This table holds calculated mean nearest-neighbour distance and surface energy for 11 films with (100) faces, obtained with MACE-MPA-0 in MACE.

```
crystal	crystal structure	film	mean nearest-neighbour distance (Å)	surface energy (J/m²)
CoGe(100)	C2/m	17.4 Å	2.3835	1.71
LaSbTe(100)	P4/nmm	4.4 Å	3.0549	0.48
ZrO2(100)	C2/m	19.0 Å	2.0286	0.85
TiAu2(100)	I4/mmm	3.4 Å	2.6631	1.34
LaTaO4(100)	I-4m2	8.0 Å	2.0005	0.50
ThRu2Ge2(100)	I4/mmm	6.4 Å	2.5651	1.62
WAs2(100)	C2/m	7.9 Å	2.5821	1.26
FeSeS(100)	Pmn2_1	5.2 Å	2.1831	0.98
ZrHfO4(100)	Pmmn	7.1 Å	2.0362	0.87
SiO2(100)	P4_32_12	10.2 Å	1.5874	1.79
Ti2CoNiSi2(100)	Pmn2_1	5.5 Å	2.3462	2.50
```

The smallest mean nearest-neighbour distance in the table belonged to SiO2(100) (1.5874 Å), the largest to LaSbTe(100) (3.0549 Å). The mean nearest-neighbour distance and the surface energy did not appear to be related in any clear way here.